Crystals that contain caesium, minimum direct gap, density and volume per atom

Table of minimum direct gap, density and volume per atom for 11 crystals that contain caesium. The calculations were done in GPAW 26.7.0 with WC. Mean atomic mass comes straight from the formula, not from the calculations.

```json
[
  {"crystal": "CsAu3S2 (P-3m1)", "minimum direct gap (eV)": 1.970, "density (g/cm³)": 7.60, "mean atomic mass (u)": 131.3, "volume per atom (Å³)": 28.696},
  {"crystal": "CsSnI3 (cubic perovskite)", "minimum direct gap (eV)": 0.156, "density (g/cm³)": 4.47, "mean atomic mass (u)": 126.5, "volume per atom (Å³)": 46.944},
  {"crystal": "Cs2NaYBr6 (Fm-3m)", "minimum direct gap (eV)": 4.182, "density (g/cm³)": 4.00, "mean atomic mass (u)": 85.7, "volume per atom (Å³)": 35.563},
  {"crystal": "CsAlSe2 (Fd-3m)", "minimum direct gap (eV)": 0.526, "density (g/cm³)": 3.44, "mean atomic mass (u)": 79.5, "volume per atom (Å³)": 38.346},
  {"crystal": "CsInS2 (I4/mcm)", "minimum direct gap (eV)": 2.102, "density (g/cm³)": 4.45, "mean atomic mass (u)": 78.0, "volume per atom (Å³)": 29.113},
  {"crystal": "CsF (CsCl type)", "minimum direct gap (eV)": 6.052, "density (g/cm³)": 5.50, "mean atomic mass (u)": 76.0, "volume per atom (Å³)": 22.932},
  {"crystal": "CsCdCl3 (cubic perovskite)", "minimum direct gap (eV)": 2.270, "density (g/cm³)": 4.16, "mean atomic mass (u)": 70.3, "volume per atom (Å³)": 28.092},
  {"crystal": "Cs2NaYCl6 (Fm-3m)", "minimum direct gap (eV)": 5.054, "density (g/cm³)": 3.23, "mean atomic mass (u)": 59.0, "volume per atom (Å³)": 30.374},
  {"crystal": "CsNbO3 (P4mm)", "minimum direct gap (eV)": 2.636, "density (g/cm³)": 5.17, "mean atomic mass (u)": 54.8, "volume per atom (Å³)": 17.573},
  {"crystal": "Cs2NaYF6 (Fm-3m)", "minimum direct gap (eV)": 7.138, "density (g/cm³)": 4.47, "mean atomic mass (u)": 49.2, "volume per atom (Å³)": 18.278},
  {"crystal": "CsAlO2 (Fd-3m)", "minimum direct gap (eV)": 4.336, "density (g/cm³)": 4.72, "mean atomic mass (u)": 48.0, "volume per atom (Å³)": 16.873}
]
```

Of all crystals in the table, Cs2NaYF6 has the largest minimum direct gap (7.138 eV) and CsSnI3 the smallest minimum direct gap (0.156 eV). Mean atomic mass and minimum direct gap tend to move in opposite directions here: where the mean atomic mass is higher, the minimum direct gap is mostly smaller. Compare CsF with CsNbO3: mean atomic mass is 76.0 u and 54.8 u, minimum direct gap is 6.052 eV and 2.636 eV. So CsF has the higher mean atomic mass but the larger minimum direct gap. Down the group the minimum direct gap goes down step by step, as Cs2NaYF6 7.138 eV, Cs2NaYCl6 5.054 eV, Cs2NaYBr6 4.182 eV shows.